### Table of Fermi velocity, mean nearest-neighbour distance and density of states near the Fermi level for crystals with the Heusler structure

The following table holds calculated Fermi velocity, mean nearest-neighbour distance and density of states near the Fermi level for 13 crystals with the Heusler structure. The calculations used LDA and were run in GPAW. Only the mean atomic mass comes from the formula. It is not an outcome of the calculations.

```
crystal  mean Fermi velocity (×10⁵ m/s)  mean nearest-neighbour distance (Å)  DOS within 0.2 eV of the Fermi level (states/eV per atom)  mean atomic mass (u)
LiCu2Si                            10.9                                2.440                                                      0.215                 40.53
LiCu2Ge                            11.1                                2.488                                                      0.222                 51.67
LiAlAg2                            12.4                                2.671                                                      0.262                 62.42
LiAlCu2                            11.2                                2.491                                                      0.268                 40.25
Li2AgSn                            11.1                                2.736                                                      0.272                 60.12
Li2CuAs                             5.9                                2.539                                                      0.297                 38.09
Li2CuBi                             7.4                                2.736                                                      0.327                 71.60
AuPd2Bi                             8.1                                2.822                                                      0.355                154.70
YAlAg2                              6.7                                2.886                                                      0.360                 82.91
Li2TiAl                             3.5                                2.628                                                      0.549                 22.18
LiCo2Si                             3.7                                2.325                                                      0.606                 38.22
Ti2AlMo                             3.2                                2.698                                                      0.710                 54.67
ZrInNi2                             3.4                                2.667                                                      0.775                 80.86
```

The largest mean nearest-neighbour distance in the table belongs to YAlAg2, the smallest mean nearest-neighbour distance to LiCo2Si. As a tendency, the mean nearest-neighbour distance is larger in those crystals whose mean atomic mass is higher. The tendency does not hold for LiCu2Si and Li2TiAl. Although LiCu2Si has a higher mean atomic mass (40.53 u, compared with 22.18 u), its mean nearest-neighbour distance is smaller: 2.440 Å against 2.628 Å.